## Notes on crystals of space group Cmce that contain bismuth: formation energy and net spin moment per atom

This table gives the formation energy and net spin moment per atom of 8 crystals of space group Cmce that contain bismuth. The values are results of calculations with PBE+U in VASP 6.6.1. The mean atomic mass in the table was not computed. It is fixed by the chemical formula.

| crystal | formation energy (eV/atom) | mean atomic mass (u) | net moment per atom (μB) |
|---|---|---|---|
| Gd2Cd3Bi4 | -0.242 | 165.29 | 1.6 |
| Eu5Ge2Bi2 | -0.707 | 147.00 | 4.0 |
| Sr2EuAlBi3 | -0.712 | 140.16 | 0.0 |
| Eu5Bi2P2 | -0.933 | 137.75 | 3.9 |
| Eu5Si2Bi2 | -0.623 | 137.10 | 4.0 |
| Sr2NiBi2O6 | -2.026 | 67.99 | 0.0 |
| Mn3Bi2O8 | -1.783 | 54.67 | 0.8 |
| MnBBiO4 | -2.154 | 48.39 | 0.0 |

A similar formation energy does not imply a similar net spin moment per atom. For Eu5Ge2Bi2 the values are -0.707 eV/atom and 4.0 μB. For Sr2EuAlBi3 they are -0.712 eV/atom and 0.0 μB. The formation energy and the net spin moment per atom tend to rise together. Where the formation energy is higher, the net spin moment per atom is mostly larger too. Gd2Cd3Bi4 is an exception. Its formation energy is higher than that of Eu5Ge2Bi2 (-0.242 eV/atom against -0.707 eV/atom). Yet its net spin moment per atom, 1.6 μB, is smaller than that of Eu5Ge2Bi2, 4.0 μB. The mean net spin moment per atom is 0.3 μB among the 3 crystals that contain oxygen. It is 2.7 μB among all other entries.